### Calculated lattice parameter c and volume per atom for crystals of space group C2/m that contain chlorine

Here are 10 crystals of space group C2/m that contain chlorine with their lattice parameter c and volume per atom, calculated with PET-OMAD-S+D3(BJ) using UPET 0.3.1. Keep in mind that the mean atomic mass comes from the formula, not from the calculations.

```
crystal      mean atomic mass (u)  c (Å)  volume per atom (Å³)
Zn3Bi2S2Cl8                  64.1   8.82                  22.4
Mg3Bi2S2Cl8                  55.9   8.66                  23.0
LiGaCl4                      36.4   6.03                  19.8
CaMg2Cl6                     33.5   6.03                  22.6
Mg2CdCl6                     41.5   6.05                  21.8
K2ICl                        60.1   8.01                  34.0
AlCl3                        33.3   5.99                  21.1
Mg2ZnCl6                     36.3   6.03                  20.6
MgCdCl4                      46.4   6.40                  22.2
Li5AgCl6                     29.6   6.21                  16.2
```

In terms of lattice parameter c, the range runs from 5.99 Å for AlCl3 up to 8.82 Å for Zn3Bi2S2Cl8. Crystals with a larger lattice parameter c mostly have a higher mean atomic mass as well, though not in every case. Against this, Li5AgCl6 has a larger lattice parameter c than LiGaCl4 (6.21 Å against 6.03 Å), while its mean atomic mass is lower: 29.6 u against 36.4 u.